Here are 10 point defects in crystals that contain zinc, each with its maximum gap near the Fermi level, change in volume per atom and distance to the site's neighbours. None of these numbers is measured. They come from PBE calculations that I ran in VASP 6.6.1.

| crystal | crystal structure | defect | max. gap near the Fermi level (eV) | change in volume (%) | mean distance to neighbours (Å) |
|---|---|---|---|---|---|
| Li2ZnCdP2 | R3m | 25% Bi | 0.278 | 4.4 | 3.00 |
| Mg5ZnSe6 | Cmmm | 8.33% Br | 0.740 | 1.8 | 2.90 |
| ZnCdTe2 | P-4m2 | 25% In, −2% biaxial strain in the (001) plane | 0.343 | 3.6 | 2.89 |
| CsLaZnTe3 | Cmcm | 25% Al | 1.457 | 1.2 | 2.70 |
| Mg2Zn2TeSe3 | Fmm2 | 12.5% Ga | 1.148 | 1.3 | 2.66 |
| Zn3Se2S | Imm2 | 25% Sb | 0.385 | 3.7 | 2.61 |
| Zn5SeS4 | I-4 | Ga-doped, cell of 30 atoms | 1.408 | 1.6 | 2.50 |
| MgZn2O3 | Cmc2_1 | Br-doped, cell of 24 atoms | 1.212 | 7.4 | 2.49 |
| Mg3Zn4CdS8 | Pm | 25% Al | 1.967 | 1.5 | 2.34 |
| ZnGeO3 | R-3 | B-doped, cell of 40 atoms | 1.912 | 1.7 | 1.42 |

I see a general tendency for the maximum gap near the Fermi level to be smaller when the distance to the site's neighbours is larger. It is a tendency, not a law. The rule does not hold for CsLaZnTe3 with 25% Al compared with Zn3Se2S with 25% Sb. Its distance to the site's neighbours is larger (2.70 Å versus 2.61 Å), but its maximum gap near the Fermi level is larger (1.457 eV versus 0.385 eV).